Below you will find 13 crystals that contain germanium, each with its mean nearest-neighbour distance, minimum optical phonon frequency and maximum zone-centre phonon frequency without LO shift as calculated in MACE 0.3.16 with MACE-MPA-0.

| crystal | structure | mean nearest-neighbour distance (Å) | min. optical phonon at Γ (cm⁻¹) | max. phonon at Γ, no LO shift (cm⁻¹) |
|---|---|---|---|---|
| GeTeSe4 | Cmmm | 2.6596 | -75 | 164.3 |
| Pt4GeSn | P-6m2 | 2.6621 | -53 | 184.1 |
| Sc2GeSe4 | I-4m2 | 2.6907 | -31 | 216.2 |
| TaNbGe2 | R-3m | 2.6124 | 98 | 219.6 |
| LiZnGe | P6_3mc | 2.6074 | 59 | 274.7 |
| Si3GeSn2 | I-4m2 | 2.5262 | 73 | 313.1 |
| Ni2SiGe | P2_1 | 2.3833 | 113 | 338.9 |
| V2Mo2Si5Ge3 | Amm2 | 2.5876 | 106 | 387.4 |
| Si3GeC2 | Imm2 | 2.0007 | 151 | 587.9 |
| Ge7Sn2C3 | P3m1 | 2.1591 | 24 | 701.4 |
| Si6GeSn2C7 | P3m1 | 1.9795 | 40 | 823.5 |
| ZrSi2GeO8 | Cmm2 | 1.8317 | 93 | 869.9 |
| Hf2GeO6 | C222 | 1.8379 | -66 | 893.9 |

There is a tendency for a larger mean nearest-neighbour distance to go with a lower maximum zone-centre phonon frequency without LO shift. It is a tendency, not a strict rule. Compare Sc2GeSe4 with GeTeSe4: the mean nearest-neighbour distance is 2.6907 Å for Sc2GeSe4 and 2.6596 Å for GeTeSe4, so Sc2GeSe4 has the larger mean nearest-neighbour distance. Even so, its maximum zone-centre phonon frequency without LO shift of 216.2 cm⁻¹ is higher than the 164.3 cm⁻¹ of GeTeSe4. Of the crystals in the table, Sc2GeSe4 has the largest mean nearest-neighbour distance (2.6907 Å) and ZrSi2GeO8 the smallest mean nearest-neighbour distance (1.8317 Å). In the phonon table, a negative frequency is how an imaginary frequency is listed. An imaginary frequency means that the structure is not stable in this form.